**Crystals of space group Pm that contain phosphorus compared by volume per atom, lattice parameter b and formation energy**

None of the values below were measured. The volume per atom, lattice parameter b and formation energy of these 16 crystals of space group Pm that contain phosphorus were calculated with PET-MAD-S 1.6+D3(BJ) in UPET. Of all the numbers in the table, only the mean atomic mass is fixed by the formula instead of calculated.

| crystal | volume per atom (Å³) | b (Å) | formation energy (eV/atom) | mean atomic mass (u) |
|---|---|---|---|---|
| In3SbAsP | 29.01 | 4.34 | −0.281 | 95 |
| In6SbAsP4 | 27.12 | 4.24 | −0.310 | 84 |
| In10SbAsP8 | 26.42 | 4.20 | −0.326 | 80 |
| Al2In2SbAs2P | 26.02 | 4.18 | −0.389 | 73 |
| In4AsP3 | 25.99 | 4.18 | −0.353 | 78 |
| Ga2In2SbAsP2 | 25.20 | 4.13 | −0.331 | 78 |
| AlIn5P6 | 24.42 | 4.10 | −0.410 | 66 |
| Al6SbAsP4 | 21.92 | 3.94 | −0.571 | 40 |
| Ga6SbAsP4 | 21.59 | 3.93 | −0.416 | 62 |
| Al10SbAsP8 | 21.24 | 3.90 | −0.625 | 36 |
| Ga10SbAsP8 | 20.92 | 3.89 | −0.454 | 57 |
| Al4AsP3 | 20.85 | 3.89 | −0.677 | 34 |
| Ga4AsP3 | 20.54 | 3.86 | −0.484 | 56 |
| Al5GaP6 | 20.19 | 3.85 | −0.685 | 33 |
| Li2Mo6P3Cl3 | 18.87 | 4.36 | −0.528 | 56 |
| AlInB6P4N4 | 13.26 | 3.02 | −0.203 | 24 |

By and large, the higher the mean atomic mass, the larger the volume per atom. The tendency has exceptions, among them Ga10SbAsP8 and Al6SbAsP4. Although the mean atomic mass of Ga10SbAsP8 is higher, at 57 u against 40 u, its volume per atom is smaller: 20.92 Å³ against 21.92 Å³. In the series Al4AsP3 20.85 Å³, Ga4AsP3 20.54 Å³, In4AsP3 25.99 Å³, only one element changes, moving down its group, yet the volume per atom neither rises nor falls all the way. In3SbAsP tops the list for volume per atom with 29.01 Å³, while AlInB6P4N4 comes last with 13.26 Å³.